This table collects calculated values of elastic constant C44 and mean nearest-neighbour distance for 13 elemental crystals. The calculations used RPBE as implemented in SIESTA 5.4.2.

| crystal | structure | C44 (GPa) | mean nearest-neighbour distance (Å) |
|---|---|---|---|
| C | diamond | 550.06 | 1.559 |
| Si | diamond | 77.00 | 2.384 |
| Ge | diamond | 48.70 | 2.547 |
| Cu | fcc | 75.85 | 2.597 |
| Mo | bcc | 102.93 | 2.753 |
| Nb | bcc | 16.74 | 2.886 |
| Ta | bcc | 79.63 | 2.894 |
| Sn | diamond | 24.84 | 2.922 |
| Li | bcc | 12.28 | 2.995 |
| Sc | bcc | 32.34 | 3.218 |
| Mg | fcc | 20.97 | 3.232 |
| In | fcc | 5.20 | 3.458 |
| Ca | fcc | 19.10 | 3.912 |

The mean nearest-neighbour distance ranges from 1.559 Å for C to 3.912 Å for Ca. On the whole, the crystals with the higher elastic constant C44 are those with the smaller mean nearest-neighbour distance.

Sc and Nb form an exception. The elastic constant C44 of Sc (32.34 GPa) is higher than that of Nb (16.74 GPa). Even so, the mean nearest-neighbour distance of Sc (3.218 Å) is larger than that of Nb (2.886 Å). The comparison of Ta and Ge likewise runs against the tendency. Ta has an elastic constant C44 of 79.63 GPa, which is higher than the 48.70 GPa of Ge. Its mean nearest-neighbour distance of 2.894 Å is nevertheless larger than the 2.547 Å of Ge.